# Results for point defects in crystals that contain silicon: density of states near the Fermi level and change in volume per atom

For 9 point defects in crystals that contain silicon, the density of states near the Fermi level and change in volume per atom were calculated with BEEF-vdW in VASP 6.6.1. The results are given below.

| crystal | crystal structure | defect | DOS within 0.4 eV of the Fermi level (states/eV per atom) | change in volume (%) |
|---|---|---|---|---|
| SiTe2 | CdI2 type | 5.56% Au | 0.42 | 0.15 |
| AlCo2Si2 | P-3m1 | Ga-doped, cell of 45 atoms | 0.39 | 0.71 |
| Hf5Si3 | P6_3/mcm | 5% Zr | 0.51 | 0.22 |
| Nb2Si3C5 | P3m1 | B-doped, cell of 40 atoms | 0.35 | 0.56 |
| CoSi2 | fluorite | Mg-doped, cell of 24 atoms | 0.45 | 2.32 |
| PtSi | Pnma | 6.25% Cu | 0.28 | -0.62 |
| NiSi2 | fluorite | Co-doped, cell of 48 atoms | 0.31 | -0.74 |
| HfNi2Si2 | I4/mmm | Zn-doped, cell of 25 atoms | 0.60 | 0.90 |
| Si4GeC2 | R3m | Al-doped, cell of 42 atoms | 0.19 | 0.02 |

Zn-doped HfNi2Si2 shows the highest density of states near the Fermi level in the table (0.60 states/eV per atom). The lowest density of states near the Fermi level belongs to Al-doped Si4GeC2 (0.19 states/eV per atom). The density of states near the Fermi level mostly increases along with the change in volume per atom, with some exceptions. Compare Ga-doped AlCo2Si2 and Hf5Si3 with 5% Zr: the change in volume per atom is 0.71 % for Ga-doped AlCo2Si2 and 0.22 % for Hf5Si3 with 5% Zr, so Ga-doped AlCo2Si2 has the larger change in volume per atom. Its density of states near the Fermi level is nevertheless lower, at 0.39 states/eV per atom against 0.51 states/eV per atom.